Calculated band gap, mean nearest-neighbour distance and formation energy of crystals of space group P1

The table below lists the band gap, mean nearest-neighbour distance and formation energy of 8 crystals of space group P1, as calculated with PBE in the unnamed plane-wave code.

```json
[
  {"crystal": "In7Sb3As3P", "band gap (eV)": 0.000, "mean nearest-neighbour distance (Å)": 2.692, "formation energy (eV/atom)": -0.1741},
  {"crystal": "AlIn5SbAs3P2", "band gap (eV)": 0.000, "mean nearest-neighbour distance (Å)": 2.561, "formation energy (eV/atom)": -0.2427},
  {"crystal": "Ca2Al7GaO14", "band gap (eV)": 3.769, "mean nearest-neighbour distance (Å)": 1.816, "formation energy (eV/atom)": -2.9125},
  {"crystal": "Y2AlGa2InN6", "band gap (eV)": 2.111, "mean nearest-neighbour distance (Å)": 2.008, "formation energy (eV/atom)": -0.8110},
  {"crystal": "Na3LiFe4O8", "band gap (eV)": 1.515, "mean nearest-neighbour distance (Å)": 1.952, "formation energy (eV/atom)": -1.5502},
  {"crystal": "Na3LiFe4S8", "band gap (eV)": 0.566, "mean nearest-neighbour distance (Å)": 2.330, "formation energy (eV/atom)": -0.7192},
  {"crystal": "Na3LiFe4Se8", "band gap (eV)": 0.514, "mean nearest-neighbour distance (Å)": 2.464, "formation energy (eV/atom)": -0.5731},
  {"crystal": "Ti3WO8", "band gap (eV)": 0.000, "mean nearest-neighbour distance (Å)": 1.974, "formation energy (eV/atom)": -2.6580}
]
```

In general, a larger mean nearest-neighbour distance goes together with a higher formation energy in this set, although the relation is not strict. An exception is Ti3WO8 compared with Na3LiFe4O8: its mean nearest-neighbour distance is larger, 1.974 Å against 1.952 Å, yet its formation energy, -2.6580 eV/atom, is lower than the -1.5502 eV/atom of Na3LiFe4O8. In the series Na3LiFe4O8 1.952 Å, Na3LiFe4S8 2.330 Å, Na3LiFe4Se8 2.464 Å, in which one element is replaced by the next member of its group, the mean nearest-neighbour distance increases at every step.

As a rule, the band gaps obtained with PBE are smaller than measured band gaps.